This table contains calculated values of the maximum zone-centre phonon frequency without LO shift, volume per atom and formation energy for 7 crystals of space group I-42m. The calculations were made with MACE-MPA-0 in MACE.

```
crystal     max. phonon at Γ, no LO shift (cm⁻¹)  volume per atom (Å³)  formation energy (eV/atom)
NaLaGe2O6                                    724                11.056                     -2.2479
SrRu2PbO6                                    557                12.703                     -1.4933
Zr3HfS8                                      335                20.974                     -1.3070
Mg2ScCuS4                                    328                22.322                     -1.2626
Cu2HgSiTe4                                   319                29.117                     -0.1449
MnAu2SnS4                                    267                22.911                     -0.2248
HfZnCu2Se4                                   226                23.672                     -0.6136
```

The formation energy ranges from -2.2479 eV/atom for NaLaGe2O6 to -0.1449 eV/atom for Cu2HgSiTe4. Crystals with a higher formation energy tend to have a larger volume per atom as well.

An exception is MnAu2SnS4: its formation energy is higher than that of HfZnCu2Se4 (-0.2248 eV/atom against -0.6136 eV/atom), yet its volume per atom is smaller (22.911 Å³ against 23.672 Å³). For the 3 crystals that contain copper, the formation energy averages -0.6737 eV/atom. The remaining crystals average -1.3182 eV/atom.